Consider the following 15 crystals of two elements. Their density and volume per atom were calculated using the unnamed plane-wave code at the PBE level, and the results are given in the table. The mean atomic mass is simply worked out from the formula, and so stands apart from the calculated values.

| crystal | density (g/cm³) | mean atomic mass (u) | volume per atom (Å³) |
|---|---|---|---|
| Os2Bi (P4/nmm) | 17.0 | 196 | 19.2 |
| Ta5W (Pmmm) | 16.5 | 181 | 18.3 |
| BaNb (WC type) | 7.0 | 115 | 27.1 |
| CdSe (wurtzite) | 5.3 | 96 | 29.8 |
| CdSe (Pmma) | 5.1 | 96 | 31.3 |
| BaZn3 (Cu3Au type) | 5.1 | 83 | 27.2 |
| Zr5N2 (P-3m1) | 6.6 | 69 | 17.5 |
| Zr2C (Fmmm) | 6.3 | 65 | 17.1 |
| CdF2 (rutile) | 5.2 | 50 | 16.0 |
| YBe (CsCl type) | 4.1 | 49 | 20.0 |
| Si2Ge (R3m) | 3.5 | 43 | 20.3 |
| ZrO2 (Pbcm) | 6.0 | 41 | 11.4 |
| Si5Ge2 (P6/mmm) | 4.0 | 41 | 16.8 |
| Zn2C3 (P-3m1) | 5.9 | 33 | 9.4 |
| SiC7 (Cm) | 3.3 | 14 | 7.0 |

The mean atomic mass and the density broadly rise together: the crystals with a higher mean atomic mass are, for the most part, those with a higher density. Compare CdSe (Pmma) with ZrO2: CdSe (Pmma) has the higher mean atomic mass, 96 u as against 41 u, and yet its density (5.1 g/cm³) is lower than that of ZrO2 (6.0 g/cm³). The atoms of CdSe (Pmma) take up more room than those of ZrO2, at 31.3 Å³ against 11.4 Å³. Because density is the mean atomic mass divided by the volume per atom, that is the whole reason CdSe (Pmma) is the less dense, even though its atoms are heavier. Looking down the density column, the values run from 3.3 g/cm³ for SiC7 up to 17.0 g/cm³ for Os2Bi. Splitting the table, the mean density is 3.6 g/cm³ for the 3 crystals that contain silicon and 7.5 g/cm³ for the remaining ones.